Bulk modulus, shear modulus, band gap and elastic constant C13 across a set of crystals of space group R-3m

The workflow computed bulk modulus, shear modulus, band gap and elastic constant C13 for 7 crystals of space group R-3m. It used PBEsol as the method and CP2K 2026.2 as the program. The results are collected in the following table.

```
crystal   bulk modulus (GPa)  shear modulus (GPa)  band gap (eV)  C13 (GPa)
CsNaF2                  31.5                 14.6           5.59         21
Sb                      39.9                 25.9           0.00         24
K2SrC2O6                45.1                 20.1           3.85         28
LuTlSe2                 46.0                 27.4           0.78         30
BaHgF4                  74.2                  7.5           2.09         62
ZnPbS2                  74.5                 21.4           0.00         58
YAgS2                   78.0                 22.5           1.87         57
```

The bulk modulus is highest for YAgS2 (78.0 GPa) and lowest for CsNaF2 (31.5 GPa). The bulk modulus and the elastic constant C13 mostly rise together. Where the bulk modulus is higher, the elastic constant C13 is usually higher too. Compare YAgS2 with BaHgF4. The bulk modulus is 78.0 GPa for YAgS2 and 74.2 GPa for BaHgF4, so it is higher for YAgS2. The elastic constant C13 is 57 GPa for YAgS2 and 62 GPa for BaHgF4, which is lower for YAgS2.